Calculations with MACE-MPA-0 in MACE provided the maximum zone-centre phonon frequency without LO shift and volume per atom of 17 crystals that contain indium, which are listed in the table below.

| crystal | structure | max. phonon at Γ, no LO shift (cm⁻¹) | volume per atom (Å³) |
|---|---|---|---|
| Al4InN5 | R-3m | 754.45 | 9.314 |
| BaHfIn2O6 | P4/mmm | 733.27 | 14.158 |
| ScGa2InO6 | Cm | 681.32 | 12.421 |
| ScInO3 | Cc | 634.54 | 12.229 |
| Sc4AlIn3N8 | Pm | 591.26 | 11.694 |
| Y2ScInN4 | R-3m | 550.44 | 13.491 |
| In2AsP | P-4m2 | 287.95 | 28.085 |
| In4Se2SI | Cm | 268.16 | 32.047 |
| Ba10Al10InSb | Pmm2 | 260.99 | 32.556 |
| Zn2Al3In | Fmm2 | 249.38 | 18.026 |
| In3Ni | Immm | 193.08 | 21.744 |
| In2Ni2SnSb | P-4m2 | 171.01 | 20.572 |
| InNi2Sb | Heusler | 140.61 | 16.395 |
| InAgAuPd | F-43m | 139.55 | 18.063 |
| In3AgAu | C2 | 131.86 | 23.654 |
| In2Tl | P6/mmm | 85.97 | 28.943 |
| In2ICl | P4/mmm | 70.61 | 39.616 |

Of all entries, In2ICl shows the largest volume per atom and Al4InN5 the smallest, with values of 39.616 Å³ and 9.314 Å³. The table shows a tendency for the maximum zone-centre phonon frequency without LO shift to be lower in crystals whose volume per atom is larger.

The trend does not hold for In2AsP and InNi2Sb. Although the volume per atom of In2AsP is larger, at 28.085 Å³ compared with 16.395 Å³, its maximum zone-centre phonon frequency without LO shift is higher: 287.95 cm⁻¹ against 140.61 cm⁻¹. Another counterexample is given by In4Se2SI and InAgAuPd. With 32.047 Å³, the volume per atom of In4Se2SI is larger than the 18.063 Å³ of InAgAuPd, whereas the maximum zone-centre phonon frequency without LO shift of In4Se2SI, 268.16 cm⁻¹, is higher than that of InAgAuPd, 139.55 cm⁻¹. Averaged over the 3 crystals that contain nitrogen, the volume per atom is 11.500 Å³. For the remaining crystals the mean is 22.751 Å³.